**Change in volume per atom and substitution energy of tantalum-doped crystals**

The following table contains calculated change in volume per atom and substitution energy for 8 tantalum-doped crystals. The calculations used PBEsol as implemented in the unnamed plane-wave code.

| crystal | crystal structure | defect | change in volume (%) | substitution energy (eV) |
|---|---|---|---|---|
| TiAl2 | I4_1/amd | Ta-doped, cell of 24 atoms | 0.18 | 0.573 |
| ZrHfTi2S8 | Pm | Ta-doped, cell of 24 atoms | 0.08 | 0.965 |
| TiS2 | Fd-3m | Ta-doped, cell of 48 atoms | 0.03 | 0.534 |
| Zr3HfO8 | I-42m | Ta-doped, cell of 48 atoms | -0.34 | 3.370 |
| Hf4Co7Ge6 | Im-3m | Ta-doped, cell of 34 atoms | -0.57 | 1.287 |
| Hf4BiAsP2 | P-6m2 | Ta-doped, cell of 32 atoms | -0.61 | 1.221 |
| Hf5N4 | R-3m | Ta-doped, cell of 36 atoms | -0.50 | 1.633 |
| W2B | I4/mcm | Ta-doped, cell of 24 atoms | 0.58 | -0.524 |

A larger change in volume per atom tends to accompany a lower substitution energy, though not in every case. Ta-doped Zr3HfO8 departs from this tendency: its change in volume per atom is larger than that of Ta-doped Hf4BiAsP2 (-0.34 % against -0.61 %), yet its substitution energy is higher (3.370 eV against 1.221 eV). The mean substitution energy is 1.695 eV for the 5 crystals that contain hafnium and 0.194 eV for the rest.

Defect energies are stated for neutral defects, with the pure elements as the reservoir for atoms added or removed.